Calculations with PBE, carried out in VASP, provided the density of states near the Fermi level, mean nearest-neighbour distance, density and net spin moment per atom of the 6 crystals that contain silicon given in the table.

```
crystal            DOS within 0.2 eV of the Fermi level (states/eV per atom)  mean nearest-neighbour distance (Å)  density (g/cm³)  net moment per atom (μB)
NdFeSi (P4/nmm)                                                        1.689                               2.5389            6.679                       1.1
Ru2Si (P6_3/mmc)                                                       1.285                               2.4962            9.489                       0.2
VInSi2S2 (P4mm)                                                        0.484                               2.5481            4.709                       0.1
Mn3CoSi4 (R3)                                                          0.641                               2.2820            6.163                       0.2
Zn2FeSi (Heusler)                                                      0.820                               2.6235            6.412                       0.5
Ru4SiGe (P-6m2)                                                        1.297                               2.5067           10.094                       0.3
```

The density is highest for Ru4SiGe (10.094 g/cm³) and lowest for VInSi2S2 (4.709 g/cm³). In general, a higher density of states near the Fermi level is accompanied by a higher density. One deviation from the trend is found when NdFeSi is compared with Ru2Si: with a higher density of states near the Fermi level (1.689 states/eV per atom against 1.285 states/eV per atom), NdFeSi nevertheless has a density that is lower (6.679 g/cm³ against 9.489 g/cm³).